## Band gaps calculated for crystals with the zinc-blende structure

The 9 crystals with the zinc-blende structure in the table below were treated with revPBE in FLEUR MaX-R8.1, and their calculated band gaps are listed. Prior to these calculations, all structures were relaxed with PBE. The mean atomic mass given in the table is derived from the composition alone and is not a result of the calculations.

```
crystal	band gap (eV)	mean atomic mass (u)
SiC	1.4	20
AgBr	1.3	94
CuCl	0.6	49
AgCl	1.5	72
InAs	0.0	95
CdS	1.2	72
TiGe	0.3	60
NbP	0.0	62
AgI	1.5	117
```

The band gap does not follow a single direction in the series AgCl 1.5 eV, AgBr 1.3 eV, AgI 1.5 eV, although all other elements are kept the same. For the crystals in the table, the band gap and the mean atomic mass appear to be unrelated. Of the crystals in the table, 3 contain silver. Their mean band gap is 1.4 eV, whereas the remaining crystals average 0.6 eV.